This table collects calculated band gaps for 9 crystals that contain sodium, obtained with PBE in SIESTA. A prior relaxation with PBEsol provided the crystal structures for these calculations. The mean atomic mass requires no calculation beyond the formula itself.

| crystal | band gap (eV) | mean atomic mass (u) |
|---|---|---|
| NaAlH2CO5 (Imma) | 5.144 | 14.4 |
| NaCoO2 (R-3m) | 0.829 | 28.5 |
| Na2CaZrO4 (P1) | 3.429 | 30.2 |
| NaZr2AlO6 (P4/mmm) | 0.000 | 32.8 |
| NaLaZr2O6 (P4/mmm) | 3.094 | 44.0 |
| Cs2NaMnF6 (Fm-3m) | 0.000 | 45.8 |
| Na2CdSnS4 (I-42m) | 2.036 | 50.7 |
| NaLaZn2Ag2 (Cm) | 0.000 | 84.7 |
| NaYAg5Ir5 (Cmm2) | 0.000 | 134.4 |

Most crystals with a higher mean atomic mass show a smaller band gap, although the pattern is not strict. Na2CdSnS4 has a higher mean atomic mass than NaZr2AlO6 (50.7 u against 32.8 u), yet its band gap is larger: 2.036 eV against 0.000 eV. Averaged over the 5 crystals that contain oxygen, the band gap is 2.499 eV, compared with 0.509 eV for the rest.